Calculations with PBE in ABINIT 10.8.3 provide the band gaps of 6 crystals that contain caesium, which are given in the table below. The calculations use structures that had previously been relaxed with PBEsol. Unlike the other columns, the mean atomic mass is not calculated but taken from the formula.

| crystal | structure | band gap (eV) | mean atomic mass (u) |
|---|---|---|---|
| Cs4HfPbCl12 | R-3m | 1.695 | 74.60 |
| Cs4HfSnCl12 | R-3m | 3.008 | 69.68 |
| Cs4HfGeCl12 | R-3m | 2.604 | 67.12 |
| Cs2InAgBr3Cl3 | Fmm2 | 0.416 | 83.46 |
| Cs2LiGaCl6 | R-3m | 3.141 | 55.52 |
| Cs4NCl | P-43m | 0.000 | 96.85 |

The band gap and the mean atomic mass tend to move in opposite directions: where the band gap is larger, the mean atomic mass is usually lower. Compare Cs4HfSnCl12 with Cs4HfGeCl12. The band gap is larger for Cs4HfSnCl12 (3.008 eV, against 2.604 eV), while the mean atomic mass of Cs4HfSnCl12 is higher (69.68 u, against 67.12 u).